# On the mean nearest-neighbour distance and surface energy of films with (10-10) faces

The table lists the mean nearest-neighbour distance and surface energy of 8 films with (10-10) faces, calculated with PET-OMAD-S in UPET.

| crystal | crystal structure | film | mean nearest-neighbour distance (Å) | surface energy (J/m²) |
|---|---|---|---|---|
| YF3(10-10) | P-3m1 | 6.8 Å | 2.1967 | 0.357 |
| Sn3Te2Se(10-10) | P-3m1 | 3.8 Å | 2.8364 | 0.537 |
| AuSn(10-10) | NiAs type | 11.3 Å | 2.7949 | 0.667 |
| LiMg2(10-10) | P-3m1 | 10.9 Å | 3.0424 | 0.602 |
| TiMoN2(10-10) | P-3m1 | 7.4 Å | 2.0674 | 2.005 |
| TaMo3N4(10-10) | P-3m1 | 4.9 Å | 2.0743 | 1.370 |
| AlInO3(10-10) | P6_3/mmc | 5.6 Å | 1.8961 | 0.950 |
| ZrTa2N3(10-10) | P-62m | 9.2 Å | 2.0570 | 2.951 |

With 2.951 J/m², ZrTa2N3(10-10) has the highest surface energy of all, while the surface energy of YF3(10-10), 0.357 J/m², is the lowest in the table. A higher surface energy is, for the most part, accompanied by a smaller mean nearest-neighbour distance. The tendency does not hold for LiMg2(10-10) and YF3(10-10). Although LiMg2(10-10) has a higher surface energy (0.602 J/m², compared with 0.357 J/m²), its mean nearest-neighbour distance is larger: 3.0424 Å against 2.1967 Å. Among the crystals, 3 contain nitrogen. Their surface energies average 2.109 J/m², those of the others 0.623 J/m².